The density of states near the Fermi level, surface energy and work function given here for 11 films that contain silver come from PBE calculations in Quantum ESPRESSO.

| crystal | crystal structure | film | DOS within 0.2 eV of the Fermi level (states/eV per atom) | surface energy (J/m²) | work function (eV) |
|---|---|---|---|---|---|
| AgAu(101) | P4/mmm | 12.0 Å | 0.291 | 0.739 | 4.772 |
| AgPt(11-20) | WC type | 5.6 Å | 0.570 | 1.398 | 4.749 |
| AgSnSe2(11-20) | R-3m | 6.1 Å | 0.248 | 0.338 | 4.652 |
| Ag2Au(10-11) | CdI2 type | 9.6 Å | 0.303 | 0.753 | 4.637 |
| CuAg2Sn(100) | Pmmn | 7.1 Å | 0.333 | 0.647 | 4.451 |
| Ag3Sn(100) | Pmmn | 4.9 Å | 0.538 | 0.599 | 4.335 |
| AlCoAg(100) | I4mm | 5.8 Å | 1.175 | 1.640 | 4.197 |
| TaAg3(111) | Cu3Au type | 4.8 Å | 1.328 | 0.776 | 4.181 |
| Al3Co2Ag2(010) | Cm | 4.3 Å | 1.550 | 1.595 | 4.175 |
| AlAg(100) | P2/m | 3.7 Å | 0.306 | 0.890 | 3.959 |
| Hf4InAg(100) | C2/m | 17.5 Å | 1.107 | 2.640 | 3.878 |

As a rule, the surface energy is higher where the density of states near the Fermi level is higher. Ag3Sn(100) and Ag2Au(10-11) run against the tendency. Ag3Sn(100) has the higher density of states near the Fermi level, 0.538 states/eV per atom against 0.303 states/eV per atom, yet the lower surface energy, 0.599 J/m² against 0.753 J/m².

Of these crystals, Hf4InAg(100) has the highest surface energy, at 2.640 J/m², and AgSnSe2(11-20) the lowest surface energy, at 0.338 J/m². The 3 crystals that contain tin have a mean surface energy of 0.528 J/m², the others one of 1.304 J/m².